**Electron affinity and minimum direct gap computed for single layers**

Calculated electron affinity and minimum direct gap of 13 single layers (PBEsol, GPAW 26.7.0).

| crystal | electron affinity (eV) | minimum direct gap (eV) |
|---|---|---|
| GeSiO3 | 1.58 | 4.62 |
| Al4Se3S | 4.02 | 2.04 |
| SiS2 | 3.95 | 2.14 |
| Bi2Sb4Te9 | 4.36 | 0.98 |
| SrBiO2F | 3.40 | 1.38 |
| ZrO2 | 3.38 | 4.77 |
| Bi5SbSe9 | 5.07 | 0.91 |
| SnPbO2 | 2.19 | 2.65 |
| BiSbN2F2 | 4.53 | 2.08 |
| Sc2TeSeS | 4.65 | 1.30 |
| Ga2Te2Se | 4.14 | 0.69 |
| ZrTe2 | 5.27 | 0.49 |
| GeSnSb4Se8 | 4.88 | 0.65 |

The largest electron affinity belongs to ZrTe2, at 5.27 eV. The smallest electron affinity belongs to GeSiO3, at 1.58 eV. On the whole, the minimum direct gap is smaller where the electron affinity is larger. Sc2TeSeS is an exception: its electron affinity is larger than that of Ga2Te2Se (4.65 eV against 4.14 eV), yet its minimum direct gap is larger (1.30 eV against 0.69 eV). The tendency fails for BiSbN2F2 and SrBiO2F too: although the electron affinity of BiSbN2F2 (4.53 eV) is larger than that of SrBiO2F (3.40 eV), its minimum direct gap (2.08 eV) is larger than that of SrBiO2F (1.38 eV). For SrBiO2F the electron affinity is 3.40 eV and the minimum direct gap 1.38 eV, for ZrO2 they are 3.38 eV and 4.77 eV. Similar electron affinity, clearly different minimum direct gap.